**Calculated values for crystals that contain germanium, band gaps**

This memo covers 15 crystals that contain germanium. Their band gaps come from G0W0@PBE calculations run in VASP 6.6.1 and are given in the table that follows. The structures used here were first relaxed with r2SCAN. The tabulated values were then calculated on those fixed structures. Do not count the mean atomic mass among the computed results. It is fixed by the formula.

```
crystal      structure  mean atomic mass (u)  band gap (eV)
KGeI3              R3m                    98          1.650
Ge6Te5Se            Cm                    96          0.588
TiGe       zinc blende                    60          0.481
SiGe              P3m1                    50          0.853
ZrHfGe2O8           P2                    45          5.549
GeSnO4            P2/c                    43          3.368
Cd2SiGeO6           R3                    42          3.684
Si3Ge              R3m                    39          1.023
Ge3SnO8           C2/m                    39          3.112
HfSi2GeO8          P-1                    36          4.974
HfSi2GeO8         Immm                    36          4.742
Si5Ge           P2_1/m                    36          0.997
SiGe2SnO8          P-1                    35          3.920
TiGeO4          P6_3mc                    31          6.985
Si3GeO8           P2/m                    24          6.724
```

In most rows, a larger band gap is paired with a lower mean atomic mass. Treat this as a tendency, not a rule. ZrHfGe2O8 and Si5Ge go against this tendency. The band gap of ZrHfGe2O8 (5.549 eV) is larger than that of Si5Ge (0.997 eV), yet its mean atomic mass (45 u) is higher than the mean atomic mass of Si5Ge (36 u). Of the crystals listed, TiGeO4 has the largest band gap (6.985 eV) and TiGe has the smallest band gap (0.481 eV). The mean band gap is 4.784 eV among the 9 crystals that contain oxygen and 0.932 eV among those that do not.